Computed values of minimum direct gap, elastic constant C12, elastic constant C13 and shear modulus for crystals that contain indium

For 16 crystals that contain indium, the minimum direct gap, elastic constant C12, elastic constant C13 and shear modulus were calculated with r2SCAN in the unnamed code, and the results are collected in the following table.

```
crystal	structure	minimum direct gap (eV)	C12 (GPa)	C13 (GPa)	shear modulus (GPa)
AlIn3Sb3P	R3m	0.529	34.7	27.7	27
GaIn5As6	P31m	0.191	42.7	30.3	31
In3AsP2	P3m1	0.611	43.0	35.7	32
In5AsP4	I-4	0.835	43.5	51.7	33
Al2InAs2P	P3m1	1.961	46.3	37.6	41
InP	wurtzite	1.098	49.4	36.3	34
ScAl2InN4	P4/mmm	1.464	54.0	156.2	159
In2S3	R-3c	1.233	74.1	54.7	28
YSc3InN5	I4mm	0.571	76.0	115.9	136
Y2ScInN4	I-4m2	1.221	96.2	115.1	109
Y3Sc2InN6	P3m1	1.493	104.7	90.0	120
GaIn3N4	P3m1	0.278	109.1	95.3	63
MgGaInO4	R3m	2.893	140.6	117.5	67
AlGaIn2O6	P-6m2	2.825	160.4	143.2	90
Ga3InO6	R3	3.055	178.0	125.5	89
AlInO3	R32	3.546	178.7	125.9	97
```

Among the crystals listed, AlInO3 has the largest minimum direct gap, at 3.546 eV, whereas the smallest minimum direct gap, 0.191 eV, belongs to GaIn5As6. As a rule, though not without exceptions, the crystals with the higher elastic constants C12 are also those with the larger minimum direct gaps. Comparison of GaIn3N4 with Al2InAs2P shows a departure from this pattern. The elastic constant C12 of GaIn3N4 is higher (109.1 GPa compared with 46.3 GPa), whereas its minimum direct gap is smaller (0.278 eV compared with 1.961 eV). A mean minimum direct gap of 3.080 eV is obtained for the 4 crystals that contain oxygen, as compared with 0.957 eV for the others.